This table contains calculated volumes per atom for 14 crystals of space group P4/mmm. Method: PBEsol. Program: VASP 6.6.1. The mean atomic mass follows directly from the formula of each crystal and is not a result of the calculations. Not all of the crystals listed are necessarily obtainable, and calculations of this kind cannot decide this. Some exist only on paper.

| crystal | volume per atom (Å³) | mean atomic mass (u) |
|---|---|---|
| Lu6ZnInC2 | 20.81 | 125.4 |
| CsNb2TlO7 | 15.42 | 57.7 |
| Nb4Co4NiRu | 13.52 | 76.7 |
| HfW | 18.09 | 181.2 |
| NaHf2AlO6 | 12.86 | 50.3 |
| Zr3HfSe8 | 22.90 | 90.3 |
| CoIrSi2 | 11.76 | 76.8 |
| YBiSe2 | 25.98 | 114.0 |
| YAl2Ni | 17.33 | 50.4 |
| CdPb3Te4 | 31.94 | 155.6 |
| TiAl4Ni15 | 10.95 | 51.8 |
| YVAs2 | 20.26 | 72.4 |
| Ba2SbAsO6 | 13.97 | 56.7 |
| Ba2SnPbSe6 | 30.63 | 107.4 |

Of all entries, CdPb3Te4 has the largest volume per atom, 31.94 Å³, and TiAl4Ni15 the smallest volume per atom, 10.95 Å³. A higher mean atomic mass mostly goes with a larger volume per atom in this set. An exception is CoIrSi2: its mean atomic mass is higher than that of YAl2Ni (76.8 u against 50.4 u), but its volume per atom is smaller (11.76 Å³ against 17.33 Å³). For the 3 entries that contain selenium, the mean volume per atom is 26.50 Å³, compared with 16.99 Å³ for all other entries.